## Band gaps across crystals of space group P-4m2

For 13 crystals of space group P-4m2, the band gaps were calculated with vdW-DF-C09, using SIESTA. The results are collected in the table that follows. The crystal structures used here had previously been relaxed with PBEsol. The column for mean atomic mass stands apart from the others, since it is obtained from the formula alone.

| crystal | band gap (eV) | mean atomic mass (u) |
|---|---|---|
| AlBN2 | 3.010 | 16.45 |
| HfSiO4 | 2.263 | 45.10 |
| ScAlN2 | 2.045 | 24.99 |
| HfSnO4 | 1.805 | 60.20 |
| AlInP2 | 1.539 | 50.94 |
| GaAlP2 | 1.488 | 39.66 |
| HfGeO4 | 1.068 | 52.52 |
| AlBP2 | 0.570 | 24.93 |
| Ba2Mg4Pb3Sb | 0.000 | 111.52 |
| Ta6AlPt | 0.000 | 163.47 |
| FeCo3Ni3Pt | 0.000 | 75.48 |
| AlPtMo6 | 0.000 | 99.72 |
| AlPtW6 | 0.000 | 165.64 |

Crystals with a higher mean atomic mass tend, on the whole, to have a smaller band gap. One departure from the rule concerns HfSnO4 and AlBP2. Although HfSnO4 has the higher mean atomic mass (60.20 u, compared with 24.93 u), its band gap of 1.805 eV is larger than the 0.570 eV of AlBP2. ScAlN2 and AlBP2 have nearly the same mean atomic mass, 24.99 u and 24.93 u, but clearly different band gaps: 2.045 eV and 0.570 eV. For the 4 members of the table that contain platinum, the mean band gap comes to 0.000 eV. The other crystals reach a mean of 1.532 eV.